### Change in volume per atom and maximum gap near the Fermi level of point defects in crystals that contain selenium

This table lists the change in volume per atom and maximum gap near the Fermi level of 9 point defects in crystals that contain selenium, calculated with r2SCAN in VASP.

| crystal | crystal structure | defect | change in volume (%) | max. gap near the Fermi level (eV) |
|---|---|---|---|---|
| Pb2SeS | P4/nmm | 25% P | -1.1 | 0.30 |
| Sb4Te5Se | Cm | 25% Si | -4.9 | 0.41 |
| Sn4Se5S3 | Cm | N-doped, cell of 24 atoms | -2.9 | 0.45 |
| PbSe | rock salt | Bi-doped, cell of 32 atoms | -0.3 | 0.52 |
| Zn3SeS2 | R3m | 25% Cl | 5.7 | 0.66 |
| Cd2TeSe | R3m | In-doped, cell of 28 atoms | 1.3 | 0.68 |
| Pb6Te5Se | P-3m1 | Bi-doped, cell of 36 atoms | -0.1 | 0.83 |
| Mg3Te2Se | C2/m | 12.5% Cl | 0.8 | 1.05 |
| Be2GaCuSe4 | I-42m | Mg-doped, cell of 32 atoms | 2.7 | 1.59 |

- In general, a larger maximum gap near the Fermi level is accompanied by a larger change in volume per atom, with some exceptions.
- One case that departs from this is Mg3Te2Se with 12.5% Cl, whose maximum gap near the Fermi level of 1.05 eV exceeds the 0.66 eV of Zn3SeS2 with 25% Cl, while its change in volume per atom of 0.8 % is smaller than the 5.7 % of Zn3SeS2 with 25% Cl.
- The change in volume per atom ranges from -4.9 % for Sb4Te5Se with 25% Si to 5.7 % for Zn3SeS2 with 25% Cl.